Listed here are formation energy, volume per atom, minimum optical phonon frequency and bulk modulus for 15 crystals that contain gallium. They were obtained from calculations with the unnamed code at the PBEsol level.

```
crystal       structure  formation energy (eV/atom)  volume per atom (Å³)  min. optical phonon at Γ (cm⁻¹)  bulk modulus (GPa)
Ga2O3              R-3c                     −1.9260                   9.7                              152                 220
AlGaPN               Pm                     −0.5805                  14.9                               98                 120
Al7GaP8              Pm                     −0.5523                  20.4                               89                  87
Nb2GaC         P6_3/mmc                     −0.6167                  14.2                               83                 194
LaGa2Pd2         I4/mmm                     −0.7967                  19.2                               72                 104
Ga7AsP6              Cm                     −0.3929                  20.4                               70                  83
ThGa2Ru2         I4/mmm                     −0.4883                  17.8                               64                 152
AlGaIn2P4            Cm                     −0.3348                  22.7                               56                  76
Ga8As4P3N           R3m                     −0.2631                  20.1                               56                  80
Al3GaInP5           R3m                     −0.4509                  21.3                               50                  82
Cs2LiGaH4F2        C2/m                     −1.1158                  15.8                               50                  23
CaLiGa            P-6m2                     −0.2587                  22.5                               48                  28
AlGaIn2Sb3As         Cm                     −0.1277                  30.0                               37                  50
Al5Ga3As4N4          Cm                     −0.2318                  16.5                               35                  96
Ga3Te4            Fd-3m                     −0.1542                  28.1                               15                  49
```

Of the crystals listed, Ga2O3 has the highest minimum optical phonon frequency, at 152 cm⁻¹, and Ga3Te4 the lowest, at 15 cm⁻¹. A higher minimum optical phonon frequency mostly goes with a lower formation energy in this set. A counterexample is Ga7AsP6 against Cs2LiGaH4F2: its minimum optical phonon frequency is higher (70 cm⁻¹ against 50 cm⁻¹), but its formation energy of −0.3929 eV/atom is higher than the −1.1158 eV/atom of Cs2LiGaH4F2.